Listed are 14 crystals of space group P6/mmm that contain silicon together with their formation energy and lattice parameter a. The numbers come from calculations with MACE-MPA-0, run in MACE. The mean atomic mass in the table is taken from the formula, not from the calculations.

<table>
<tr><th>crystal</th><th>formation energy (eV/atom)</th><th>mean atomic mass (u)</th><th>a (Å)</th></tr>
<tr><td>BaHfIr6Si4</td><td>-0.5717</td><td>132</td><td>5.57</td></tr>
<tr><td>BaZrIr6Si4</td><td>-0.6179</td><td>125</td><td>5.60</td></tr>
<tr><td>BaTiIr6Si4</td><td>-0.4672</td><td>121</td><td>5.59</td></tr>
<tr><td>ZrPt6Si6</td><td>-0.4280</td><td>110</td><td>5.46</td></tr>
<tr><td>NdRu3Si2</td><td>-0.6454</td><td>84</td><td>5.78</td></tr>
<tr><td>WSi2</td><td>0.2989</td><td>80</td><td>4.32</td></tr>
<tr><td>HfSi2</td><td>-0.1562</td><td>78</td><td>4.05</td></tr>
<tr><td>YAg3Si2</td><td>-0.0792</td><td>78</td><td>5.56</td></tr>
<tr><td>YRu3Si2</td><td>-0.6667</td><td>75</td><td>5.64</td></tr>
<tr><td>LaZn3Si2</td><td>-0.2076</td><td>65</td><td>5.61</td></tr>
<tr><td>BaSi2</td><td>-0.3236</td><td>64</td><td>4.23</td></tr>
<tr><td>SrSi2</td><td>-0.3243</td><td>48</td><td>4.18</td></tr>
<tr><td>FeSi</td><td>-0.2862</td><td>42</td><td>4.87</td></tr>
<tr><td>CoSi2</td><td>0.2871</td><td>38</td><td>4.09</td></tr>
</table>

The formation energy mostly runs against the lattice parameter a. Crystals whose lattice parameter a is larger generally show a lower formation energy. The trend does not hold for YAg3Si2 compared with SrSi2. Although YAg3Si2 has the larger lattice parameter a, 5.56 Å against 4.18 Å, its formation energy of -0.0792 eV/atom is higher than the -0.3243 eV/atom of SrSi2. Consider BaTiIr6Si4 5.59 Å, BaZrIr6Si4 5.60 Å, BaHfIr6Si4 5.57 Å. Only one element differs between neighbours, moving down a group, and the lattice parameter a changes direction along the way. These results do not show that every listed crystal can be made. Several may exist only on paper.